Calculated ionisation energy, minimum direct gap and electron affinity for single layers

Calculations with rSCAN in GPAW provide the ionisation energy, minimum direct gap and electron affinity of the 11 single layers compiled below. Structural relaxation preceded the calculations and was carried out with PBEsol.

| crystal | ionisation energy (eV) | minimum direct gap (eV) | electron affinity (eV) |
|---|---|---|---|
| CaI2 | 7.027 | 4.90 | 2.76 |
| InCl3 | 8.608 | 4.64 | 3.99 |
| PbI2 | 6.582 | 3.25 | 3.70 |
| CdHgBr4 | 7.376 | 2.83 | 4.55 |
| HgPbBr4 | 7.061 | 2.81 | 4.65 |
| Al2PBr | 5.031 | 1.94 | 4.29 |
| CoPS4 | 6.079 | 1.42 | 4.94 |
| In2PBr | 5.744 | 1.27 | 5.38 |
| Ge2SeS | 4.460 | 1.24 | 3.22 |
| ZrHfSnSe6 | 6.455 | 1.16 | 5.55 |
| TiSeS | 6.512 | 1.14 | 5.77 |

Crystals with a larger minimum direct gap tend to have a smaller electron affinity. The tendency does not hold for CdHgBr4 relative to Ge2SeS: with 2.83 eV against 1.24 eV, CdHgBr4 has the larger minimum direct gap, but its electron affinity of 4.55 eV is larger than that of Ge2SeS, 3.22 eV. Among the entries, the largest electron affinity belongs to TiSeS, at 5.77 eV, and the smallest to CaI2, at 2.76 eV.